# Table of calculated change in volume per atom and distance to the site's neighbours for point defects in crystals that contain selenium

The following table contains 12 point defects in crystals that contain selenium. For each, the change in volume per atom and distance to the site's neighbours were computed with SevenNet-0+D3(BJ) in SevenNet 0.13.0.

| crystal | crystal structure | defect | change in volume (%) | mean distance to neighbours (Å) |
|---|---|---|---|---|
| GaIn3Se2S2 | P3m1 | 25% I | 2.49 | 3.0406 |
| ZrHf3Se8 | P-3m1 | 4.17% I | 1.42 | 2.9398 |
| ZrHf3Se5S3 | Cm | I-doped, cell of 24 atoms | 2.42 | 2.9028 |
| Bi3Sb3Te5Se4 | P1 | As-doped, cell of 30 atoms | -0.13 | 2.8442 |
| TiSn2Se6 | P-3m1 | Bi-doped, cell of 36 atoms | 0.93 | 2.8367 |
| Cd2SeS | Pm | As-doped, cell of 32 atoms | 0.18 | 2.5780 |
| W2Se3S | C2/m | 8.33% Cl | -0.26 | 2.5395 |
| GaIn3Se4 | P3m1 | 16.7% Ge | -2.48 | 2.5316 |
| Hf3SeS5 | P3m1 | Nb-doped, cell of 36 atoms | -1.16 | 2.5002 |
| MnGa2Se4 | I-4 | 25% Ge | 0.89 | 2.4499 |
| MoSe2 | P6_3/mmc | Fe-doped, cell of 24 atoms | -0.74 | 2.4462 |
| Se | P3_221 | 5.56% P | -1.21 | 2.2976 |

A larger change in volume per atom mostly goes together with a larger distance to the site's neighbours in this table. The tendency does not hold for MnGa2Se4 with 25% Ge and W2Se3S with 8.33% Cl: with 0.89 % the change in volume per atom of MnGa2Se4 with 25% Ge is larger than the -0.26 % of W2Se3S with 8.33% Cl, while the distance to the site's neighbours of MnGa2Se4 with 25% Ge, 2.4499 Å, is smaller than that of W2Se3S with 8.33% Cl, 2.5395 Å. Another exception is found for Fe-doped MoSe2 and GaIn3Se4 with 16.7% Ge. Although Fe-doped MoSe2 has the larger change in volume per atom, at -0.74 % against -2.48 %, its distance to the site's neighbours of 2.4462 Å is smaller than the 2.5316 Å obtained for GaIn3Se4 with 16.7% Ge. At the two ends of the range in distance to the site's neighbours are Se with 5.56% P, with 2.2976 Å, and GaIn3Se2S2 with 25% I, with 3.0406 Å.